Crystals of space group P4/mmm, with calculated formation energy and minimum optical phonon frequency

The table lists formation energy and minimum optical phonon frequency for 7 crystals of space group P4/mmm. All values were calculated with PBE in GPAW.

| crystal | formation energy (eV/atom) | min. optical phonon at Γ (cm⁻¹) |
|---|---|---|
| Na2BrCl | -1.59 | 66.2 |
| TiGe2SnO6 | -1.47 | -256.9 |
| Hf2NiRu | -0.57 | 84.0 |
| FeNi | -0.07 | 203.6 |
| Al2PtRh | -0.97 | 96.8 |
| NbAlCo2 | -0.36 | 161.5 |
| TiAl6W | -0.28 | 128.1 |

There is a tendency here. Crystals with a higher formation energy usually have a higher minimum optical phonon frequency. An example that breaks the trend is TiGe2SnO6, whose formation energy of -1.47 eV/atom is higher than the -1.59 eV/atom of Na2BrCl, but whose minimum optical phonon frequency of -256.9 cm⁻¹ is lower than the 66.2 cm⁻¹ of Na2BrCl. For formation energy, the top value is -0.07 eV/atom, for FeNi. The bottom value is -1.59 eV/atom, for Na2BrCl. The phonon frequencies are listed below. A negative entry marks an imaginary frequency, which shows that this form of the structure is not stable.